Effective electron mass, mean nearest-neighbour distance and density for crystals of space group R32

For 7 crystals of space group R32, the table shows effective electron mass, mean nearest-neighbour distance and density. These are results of PBEsol calculations run in GPAW. Mean atomic mass is not a calculated result. It follows from the formula.

```
crystal    mean atomic mass (u)  electron mass (mₑ)  mean nearest-neighbour distance (Å)  density (g/cm³)
Y2SnPbO6                     60                4.35                                 2.10              6.7
BaTiAl2O6                    34                1.02                                 1.93              5.2
HfAl2PbO6                    54                0.93                                 1.97              8.5
SiO2                         20                0.57                                 1.63              2.0
MgHfAl2O6                    35                0.48                                 1.91              6.2
ScInO3                       42                0.35                                 2.09              5.7
ZnSnO3                       46                0.18                                 2.03              6.8
```

The lowest density is that of SiO2, 2.0 g/cm³. The highest is that of HfAl2PbO6, 8.5 g/cm³. Crystals with a higher mean atomic mass mostly have a higher density as well. Y2SnPbO6 goes against this. Its mean atomic mass is higher than that of HfAl2PbO6 (60 u against 54 u), yet its density is lower (6.7 g/cm³ against 8.5 g/cm³). More room per atom makes Y2SnPbO6 less dense than HfAl2PbO6: 14.913 Å³, compared with 10.437 Å³. That outweighs the greater mean atomic mass of Y2SnPbO6, since density is mean atomic mass divided by volume per atom.